Films that contain aluminium compared by ionisation energy, band gap and electron affinity

Here we collect calculated ionisation energy, band gap and electron affinity for 16 films that contain aluminium. The calculations used LDA and were run in SIESTA 5.4.2. We took the structures as relaxed with PBEsol and did not relax them again.

| crystal | crystal structure | film | ionisation energy (eV) | band gap (eV) | electron affinity (eV) |
|---|---|---|---|---|---|
| CaAlAs(11-20) | P3m1 | 7.9 Å | 3.25 | 0.3 | 2.92 |
| Al2TeC(11-20) | R3m | 9.0 Å | 4.45 | 0.4 | 4.04 |
| AlN(110) | rock salt | 7.2 Å | 4.67 | 0.8 | 3.85 |
| AlGaPN(11-20) | R3m | 6.9 Å | 4.89 | 0.6 | 4.26 |
| AlGaInAs3(100) | Imm2 | 6.2 Å | 5.10 | 0.2 | 4.94 |
| AlBAsN(11-20) | R3m | 6.5 Å | 5.12 | 1.1 | 3.98 |
| Li3Al2GaO6(100) | C2/m | 8.7 Å | 5.38 | 2.4 | 2.98 |
| Al5As4P(100) | I-4m2 | 8.0 Å | 5.46 | 1.1 | 4.37 |
| GaAlAs2(11-20) | R3m | 4.0 Å | 5.55 | 1.7 | 3.82 |
| InAlN2(100) | Pna2_1 | 5.7 Å | 5.68 | 1.4 | 4.31 |
| Al2GaP3(100) | I-4m2 | 3.9 Å | 5.94 | 2.1 | 3.82 |
| MgAlGaO4(11-20) | R3m | 7.9 Å | 6.03 | 2.5 | 3.57 |
| YAlO3(100) | Pnma | 8.0 Å | 6.57 | 3.5 | 3.09 |
| AlNO4(100) | P2_1 | 11.6 Å | 6.94 | 1.6 | 5.29 |
| AlGaO3(11-20) | R3c | 7.3 Å | 7.33 | 2.2 | 5.13 |
| Al2O3(11-20) | R-3 | 4.8 Å | 7.42 | 3.4 | 4.01 |

Looking at the ionisation energy column, the largest value is 7.42 eV for Al2O3(11-20) and the smallest is 3.25 eV for CaAlAs(11-20). Crystals with a larger band gap mostly have a higher ionisation energy as well, though this is a tendency and not a strict rule. Li3Al2GaO6(100) and AlNO4(100) go against this trend. Li3Al2GaO6(100) has the larger band gap of the two (2.4 eV against 1.6 eV), yet its ionisation energy (5.38 eV) is lower than that of AlNO4(100) (6.94 eV). Another exception is found for Al2TeC(11-20) and AlGaInAs3(100). With 0.4 eV, Al2TeC(11-20) has a larger band gap than AlGaInAs3(100) with 0.2 eV, while the ionisation energy of Al2TeC(11-20) (4.45 eV) is lower than that of AlGaInAs3(100) (5.10 eV). Of the crystals in the table, 6 contain oxygen. Their mean ionisation energy is 6.61 eV, while the others average 5.01 eV.